Below are the distance to the site's neighbours and maximum gap near the Fermi level of 13 aluminium-doped crystals, all calculated with PBEsol in VASP 6.6.1.

```
crystal      crystal structure                      defect  mean distance to neighbours (Å)  max. gap near the Fermi level (eV)
RuSi                     P2_13  Al-doped, cell of 32 atoms                            2.708                                 0.2
ZnCdTe2                   P3m1  Al-doped, cell of 32 atoms                            2.668                                 0.8
Mg2Cd4TeSe5               P3m1  Al-doped, cell of 48 atoms                            2.533                                 0.4
Ga2BiSe4                P4/nnc  Al-doped, cell of 28 atoms                            2.417                                 1.8
MgZn2CdS4                  R3m  Al-doped, cell of 32 atoms                            2.319                                 1.6
HfSiSn2O8                 Cmm2  Al-doped, cell of 48 atoms                            1.972                                 2.2
GeSnO4                    Cmmm  Al-doped, cell of 24 atoms                            1.933                                 1.4
Si3Ge3N8                  P31c  Al-doped, cell of 28 atoms                            1.850                                 3.7
Mg3Zn5O8                  P3m1  Al-doped, cell of 48 atoms                            1.803                                 0.9
MgCdO2                   P-4m2  Al-doped, cell of 32 atoms                            1.803                                 0.9
Zr2HfSiO8                  I-4  Al-doped, cell of 48 atoms                            1.798                                 4.1
LaNbSi2O8                I-4m2  Al-doped, cell of 48 atoms                            1.797                                 2.6
Ga2O3                     C2/m  Al-doped, cell of 30 atoms                            1.784                                 2.4
```

- Looking at maximum gap near the Fermi level, Al-doped Zr2HfSiO8 comes out highest at 4.1 eV and Al-doped RuSi lowest at 0.2 eV.
- On the whole, the distance to the site's neighbours falls as the maximum gap near the Fermi level rises in this table.
- Al-doped Ga2BiSe4 and Al-doped Mg3Zn5O8 go the other way. The maximum gap near the Fermi level is 1.8 eV for Al-doped Ga2BiSe4 and 0.9 eV for Al-doped Mg3Zn5O8, so larger for Al-doped Ga2BiSe4, but the distance to the site's neighbours of Al-doped Ga2BiSe4 is larger, 2.417 Å against 1.803 Å.
- The same goes for Al-doped HfSiSn2O8 compared with Al-doped MgCdO2. Its maximum gap near the Fermi level is larger, 2.2 eV versus 0.9 eV, but its distance to the site's neighbours, at 1.972 Å, is larger than the 1.803 Å of Al-doped MgCdO2.